Values of distance to the site's neighbours and change in volume per atom across point defects in crystals that contain zirconium

For 16 point defects in crystals that contain zirconium, the distance to the site's neighbours and change in volume per atom were calculated with PET-MAD-S 1.6 using UPET and are given below.

```
crystal,crystal structure,defect,mean distance to neighbours (Å),change in volume (%)
Zr4CN3,R-3m,"Nb-doped, cell of 32 atoms",2.3016,-0.764
ZrHf3Mo2N6,R3,"Nb-doped, cell of 48 atoms",2.2951,-0.621
LaZr3Si4,Pm,"8.33% Nb, −0.75% biaxial strain in the (001) plane",2.7658,-0.621
Zr3NbC4,R-3m,"N-doped, cell of 32 atoms",2.3421,-0.553
ZrV2,I4_1/amd,"25% Hf, −1.2% biaxial strain in the (001) plane",3.0530,-0.269
Zr3Ni3Sb4,I-43d,"Co-doped, cell of 40 atoms",2.6297,-0.096
ZrHf5,P-6m2,"Sc-doped, cell of 24 atoms",3.1871,0.259
ZrHf2N2,R3m,"C-doped, cell of 35 atoms",2.2769,0.379
Zr2Fe,I4/mcm,"Cu-doped, cell of 24 atoms",2.7826,0.400
Zr3HfCN3,P3m1,"B-doped, cell of 32 atoms",2.3327,0.721
ZrTi3Si8,Amm2,6.25% Ge,2.5418,0.763
Zr5Al2C3,R-3m,"B-doped, cell of 30 atoms",2.3695,0.927
ZrWCS,P-6m2,"Br-doped, cell of 32 atoms",2.8041,0.974
LiZrSiP,P4/nmm,"Cd-doped, cell of 32 atoms",2.5995,1.527
Zr2Hf2C3,R3m,16.7% Cl,2.9236,6.692
Ba2ZrNbO6,P4/mmm,16.7% Cl,2.5432,18.983
```

Knowing the distance to the site's neighbours of a crystal in this table says little about its change in volume per atom. Among these crystals, the distance to the site's neighbours of Sc-doped ZrHf5 is largest, at 3.1871 Å. That of C-doped ZrHf2N2 is smallest, at 2.2769 Å.